Crystals that contain oxygen: calculated band gap and formation energy

Calculations with PBE in GPAW 26.7.0 give the band gap and formation energy listed below for 8 crystals that contain oxygen. The column of mean atomic mass requires no calculation, as it is determined by the formula.

```
crystal             mean atomic mass (u)  band gap (eV)  formation energy (eV/atom)
SnO (rock salt)                    67.35           0.00                       −0.80
ScAgO3 (P6_3cm)                    40.16           0.00                       −1.65
TiCrPb2O6 (P4/mmm)                 61.03           0.00                       −1.87
SiGeO4 (Pnc2)                      27.45           2.82                       −2.00
Ba2VNiO6 (P4/mmm)                  48.03           0.00                       −2.09
TaVO5 (I4mm)                       44.56           0.16                       −2.35
Mg5CdO6 (C2/m)                     27.49           2.84                       −2.36
Sr2TaAlO6 (P4/mmm)                 47.92           1.13                       −2.99
```

The table shows a tendency for the band gap to be smaller in crystals whose mean atomic mass is higher. An exception is found in Sr2TaAlO6 and ScAgO3: although the mean atomic mass of Sr2TaAlO6 is higher (47.92 u against 40.16 u), its band gap is larger than that of ScAgO3 (1.13 eV against 0.00 eV). Whether all of these crystals can actually be made is not settled by calculations of this kind, and some exist only on paper.